PBEsol calculations in VASP 6.6.1 gave the defect formation energy and maximum gap near the Fermi level listed here for 10 point defects in crystals that contain mercury.

| crystal | crystal structure | defect | defect formation energy (eV) | max. gap near the Fermi level (eV) |
|---|---|---|---|---|
| Mg2ZnHg2Te5 | Cm | Mg interstitial, cell of 31 atoms | −0.40 | 0.8 |
| CdHgSeS | R3m | Cd interstitial, cell of 29 atoms | 1.43 | 0.5 |
| ZnHg2Te3 | C2 | Hg-on-Zn antisite, −2% biaxial strain in the (100) plane, cell of 24 atoms | 0.39 | 0.3 |
| ZnHgS2 | R3m | O interstitial, cell of 29 atoms | −0.34 | 0.5 |
| Na4HgP2 | R-3m | P interstitial, cell of 29 atoms | 1.16 | 0.3 |
| Zn3Hg2S5 | R3m | Hg-on-Zn antisite (site 2 of 3), cell of 30 atoms | 1.25 | 0.3 |
| HgCdSe2 | Cm | Se vacancy (site 6 of 6), cell of 23 atoms | 1.99 | 0.4 |
| Cd5HgS6 | P3m1 | S vacancy (site 1 of 6), cell of 35 atoms | 2.64 | 0.8 |
| ZnHgTeSe | R3m | Hg-on-Se antisite, cell of 28 atoms | 2.30 | 0.7 |
| Zn2CdHg2Te5 | Imm2 | Zn vacancy (site 1 of 2), cell of 29 atoms | 2.07 | 0.2 |

Sorting by defect formation energy gave no clear order in maximum gap near the Fermi level.

Each defect was neutral, and its energy was calculated for exchange of atoms with the pure elements.